We calculate the Young's modulus and minimum optical phonon frequency of 14 crystals that contain palladium with SevenNet-0 in SevenNet, and the table below gives the results. Unlike the other columns, the mean atomic mass follows directly from the formula.

```
crystal,Young's modulus (GPa),mean atomic mass (u),min. optical phonon at Γ (cm⁻¹)
CoPdW8Si2 (P422),166.9,141.0,61
PdPtTeSe (Pmm2),32.6,127.0,53
K4AuPd3Pb4 (C222),28.5,125.1,20
AuPd5Sn2 (Amm2),47.5,120.8,25
Ni2PdPt (C2/m),170.7,104.7,96
In2NiAgPd (P3m1),56.8,100.5,66
NiPd2Sn (Pmmn),74.1,97.6,66
Pd2Pt2Si3Ge (Pm),64.1,95.0,41
CsRbPdIBr5 (Imm2),7.0,94.6,17
Ni3Ag2PdSn2 (Pm),58.0,92.0,65
Al2PdRu (P4/mmm),135.6,65.4,94
Pd3PtSi8 (Pm-3m),55.5,61.6,56
ZnPd3O4 (Pm-3n),46.7,56.1,-301
Fe2CoPdB2 (Cm),179.3,49.8,125
```

As a tendency, the table pairs a higher Young's modulus with a higher minimum optical phonon frequency. CoPdW8Si2 and In2NiAgPd go against this tendency: CoPdW8Si2 has the higher Young's modulus (166.9 GPa against 56.8 GPa), yet its minimum optical phonon frequency is lower, 61 cm⁻¹ against 66 cm⁻¹. A second exception involves AuPd5Sn2 and PdPtTeSe: AuPd5Sn2 has the higher Young's modulus (47.5 GPa against 32.6 GPa), yet its minimum optical phonon frequency is lower than that of PdPtTeSe (25 cm⁻¹ against 53 cm⁻¹). The Young's modulus is highest for Fe2CoPdB2, at 179.3 GPa, and lowest for CsRbPdIBr5, at 7.0 GPa. We find nearly the same Young's modulus for AuPd5Sn2 and ZnPd3O4, 47.5 GPa and 46.7 GPa, while their values of minimum optical phonon frequency, 25 cm⁻¹ and -301 cm⁻¹, differ clearly. A minus sign in front of a phonon frequency in the table denotes an imaginary frequency, and an imaginary frequency means that the structure is not stable in this form.